The table gives calculated values for 20 point defects in crystals that contain zinc. It shows the defect formation energy and maximum gap near the Fermi level. We used PBEsol in the unnamed code for all of them.

```
crystal,crystal structure,defect,defect formation energy (eV),max. gap near the Fermi level (eV)
ZnBe2Cd3Te6,P1,"Zn-on-Cd antisite (site 1 of 3), cell of 36 atoms",-0.06,1.366
Zn2Cd2SeS3,P3m1,"Cd-on-Zn antisite (site 3 of 4), cell of 48 atoms",0.19,0.792
MgZnCd2S4,Pm,"Cd-on-Zn antisite, cell of 32 atoms",0.23,1.651
ZnHg2Te3,C2,"Hg-on-Zn antisite, −2% biaxial strain in the (100) plane, cell of 24 atoms",0.37,0.302
CaZnO2,P3m1,"Zn interstitial, cell of 37 atoms",0.48,1.167
InGaZnO4,Imma,"In-on-Ga antisite, cell of 28 atoms",1.01,1.639
ZnS,P6_3mc,"S vacancy (site 1 of 2), cell of 31 atoms",2.11,1.652
MgZn5Te3S3,Pm,"Te vacancy (site 2 of 3), cell of 23 atoms",2.82,1.142
Zn2CdTe2S,Cm,"Te vacancy (next to 1 Cd and 3 Zn), cell of 35 atoms",2.83,1.044
Zn3Cd2Te2S3,R3m,"Zn vacancy (site 2 of 3), cell of 29 atoms",3.04,0.889
Zn2CdHg2Te5,Imm2,"Te vacancy (next to 4 Zn), cell of 29 atoms",3.07,0.608
MgZn6Te2Se5,R3m,"Se vacancy (site 4 of 5), cell of 41 atoms",3.46,0.443
Zn5Be2Se3S4,R3m,"Zn interstitial, cell of 57 atoms",3.55,0.570
ScZn3AlO6,R3m,"O vacancy (site 2 of 6), cell of 32 atoms",3.84,2.448
Zn3Hg2S5,R3m,"Hg-on-S antisite (site 2 of 5), cell of 30 atoms",3.99,0.466
Zn2SiO4,I-42d,"Si interstitial, cell of 29 atoms",4.02,1.136
ZnO,rock salt,"O vacancy, cell of 53 atoms",4.07,0.756
ZnCdSn2O6,R3,"Cd vacancy, cell of 39 atoms",5.71,1.396
MgZnO2,P3m1,"O vacancy (site 1 of 6), cell of 47 atoms",6.68,0.869
Mg2ZnO3,P-3m1,"O vacancy (next to 6 Mg), cell of 23 atoms",6.71,1.072
```

We see no clear link between the maximum gap near the Fermi level and the defect formation energy here. Of the crystals in the table, 3 contain mercury. On average, their maximum gap near the Fermi level is 0.459 eV. For the remaining ones it is 1.178 eV.